This table lists the heat capacity at 300 K, band gap and mean nearest-neighbour distance of 8 crystals that contain lithium, which I calculated with LDA in Quantum ESPRESSO 7.5.

| crystal | structure | isobaric heat capacity at 300 K (J/(K·mol of atoms)) | band gap (eV) | mean nearest-neighbour distance (Å) |
|---|---|---|---|---|
| LiAlGe | half-Heusler | 22.05 | 0.000 | 2.549 |
| LiAlSi | half-Heusler | 21.14 | 0.000 | 2.529 |
| Li2Al2SiGe | P-4m2 | 21.61 | 0.000 | 2.532 |
| Li2S | antifluorite | 20.94 | 3.116 | 2.411 |
| LiI | rock salt | 25.59 | 4.278 | 2.902 |
| Li2O | antifluorite | 17.20 | 4.958 | 1.948 |
| LiBr | rock salt | 24.91 | 5.139 | 2.655 |
| LiCl | rock salt | 24.02 | 6.481 | 2.482 |

The heat capacity at 300 K is highest for LiI, at 25.59 J/(K·mol of atoms), and lowest for Li2O, at 17.20 J/(K·mol of atoms). As a rule, the mean nearest-neighbour distance is larger where the heat capacity at 300 K is higher, though not in every case.

This does not hold for LiCl and Li2Al2SiGe: LiCl has the higher heat capacity at 300 K of the two, 24.02 J/(K·mol of atoms) against 21.61 J/(K·mol of atoms), and still the smaller mean nearest-neighbour distance, 2.482 Å against 2.532 Å. Replacing one element by the next one down its group raises the heat capacity at 300 K each time: LiCl 24.02 J/(K·mol of atoms), LiBr 24.91 J/(K·mol of atoms), LiI 25.59 J/(K·mol of atoms).